# A worked example: mean nearest-neighbour distance, density of states near the Fermi level, surface energy and work function in films with (100) faces that contain oxygen

Here we look at 10 films with (100) faces that contain oxygen. For each one, the mean nearest-neighbour distance, density of states near the Fermi level, surface energy and work function were computed with PBEsol, using the unnamed plane-wave code, and the results are collected in the table.

```
crystal        crystal structure    film  mean nearest-neighbour distance (Å)  DOS within 0.2 eV of the Fermi level (states/eV per atom)  surface energy (J/m²)  work function (eV)
Ca2CuO3(100)                Immm   4.8 Å                                 1.97                                                        0.3                    1.7                3.50
TiIrO4(100)                 Cmmm   9.6 Å                                 1.92                                                        0.6                    1.5                5.90
LaTiO3(100)                 Pnma  11.2 Å                                 2.04                                                        0.5                    1.2                2.69
TaMoO4(100)                 Cmmm  10.4 Å                                 1.96                                                        0.5                    1.1                4.18
Sr2Cu3O5(100)               Cmmm   3.9 Å                                 1.98                                                        0.6                    1.0                4.38
VMnO4(100)                  Cmmm   9.4 Å                                 1.83                                                        0.3                    0.9                6.31
Ba2IrO4(100)              I4/mmm   4.0 Å                                 2.15                                                        0.7                    0.8                2.63
VO2(100)                  rutile   6.8 Å                                 1.82                                                        0.4                    0.8                5.67
Ba2Cu3O5(100)               Cmmm   7.9 Å                                 1.99                                                        0.8                    0.7                4.08
LaInO(100)                P4/nmm  10.1 Å                                 2.50                                                        0.2                    0.6                2.35
```

Plotting mean nearest-neighbour distance against density of states near the Fermi level for these crystals would give no clear trend. For density of states near the Fermi level, the table runs from 0.2 states/eV per atom for LaInO(100) up to 0.8 states/eV per atom for Ba2Cu3O5(100).